Calculated band gaps of crystals that contain titanium

We calculated the band gaps of 13 crystals that contain titanium. The method was PBE0+D3(BJ). The calculations ran in the unnamed code. Structure relaxation was done separately, with PBEsol. Unlike the other values, the mean atomic mass is fixed by the formula.

| crystal | structure | band gap (eV) | mean atomic mass (u) |
|---|---|---|---|
| TiGeO4 | Cmmm | 3.7 | 30.7 |
| ZrTiGe2O8 | Immm | 3.9 | 34.4 |
| TiSiO4 | P2_1/c | 3.9 | 23.3 |
| Sr2ZrTiO6 | P4/mmm | 4.1 | 41.0 |
| SrTiO3 | cubic perovskite | 4.1 | 36.7 |
| BaCaTi2O6 | Pm | 4.4 | 36.9 |
| Sr2TiSnO6 | Pmm2 | 4.6 | 43.8 |
| Ba2ZrTiO6 | Fm-3m | 4.7 | 51.0 |
| BaSrHfTiO6 | Pmmm | 4.7 | 54.7 |
| BaSrZrTiO6 | F-43m | 4.7 | 46.0 |
| Sr2ZrTiO6 | Pmm2 | 4.9 | 41.0 |
| Sr2ZrTiO6 | I4/m | 5.0 | 41.0 |
| MgHfTiO5 | Amm2 | 5.6 | 41.3 |

The band gap ranges from 3.7 eV for TiGeO4 to 5.6 eV for MgHfTiO5. Crystals with a larger band gap mostly have a higher mean atomic mass as well. Not every pair follows the trend. For MgHfTiO5, the band gap is 5.6 eV and the mean atomic mass is 41.3 u. For BaSrHfTiO6, they are 4.7 eV and 54.7 u. So MgHfTiO5 has the larger band gap but the lower mean atomic mass.